**Calculated Grüneisen parameter and elastic constant C12 of crystals with the Heusler structure that contain ruthenium**

Here we look at 9 crystals with the Heusler structure that contain ruthenium. Their Grüneisen parameter and elastic constant C12, as listed below, are results of calculations with PET-OMAD-S, performed in UPET 0.3.1.

| crystal | Grüneisen parameter at 300 K | C12 (GPa) |
|---|---|---|
| Ga2IrRu | 2.266 | 158.21 |
| LiGa2Ru | 1.871 | 111.43 |
| AlRu2Mo | 2.158 | 216.96 |
| AlRu2W | 2.338 | 248.53 |
| LiIn2Ru | 1.747 | 90.80 |
| TiAlRu2 | 1.745 | 136.26 |
| AlGaRu2 | 2.058 | 162.85 |
| TiNbRu2 | 1.935 | 184.15 |
| LiAl2Ru | 1.565 | 101.08 |

In most cases, a crystal whose elastic constant C12 is higher also has a Grüneisen parameter that is larger. Not every crystal fits this picture. For TiNbRu2 the elastic constant C12 is 184.15 GPa, which is higher than the 158.21 GPa of Ga2IrRu, but for Ga2IrRu the Grüneisen parameter is 2.266, and that of TiNbRu2, 1.935, is smaller.

As we go down the group in the series LiAl2Ru 101.08 GPa, LiGa2Ru 111.43 GPa, LiIn2Ru 90.80 GPa, the elastic constant C12 does not follow a steady trend. Among these crystals, the elastic constant C12 is highest for AlRu2W and lowest for LiIn2Ru, with values of 248.53 GPa and 90.80 GPa respectively. Of the crystals in the table, 3 contain lithium. Their mean elastic constant C12 is 101.10 GPa, whereas the remaining crystals have a mean of 184.49 GPa.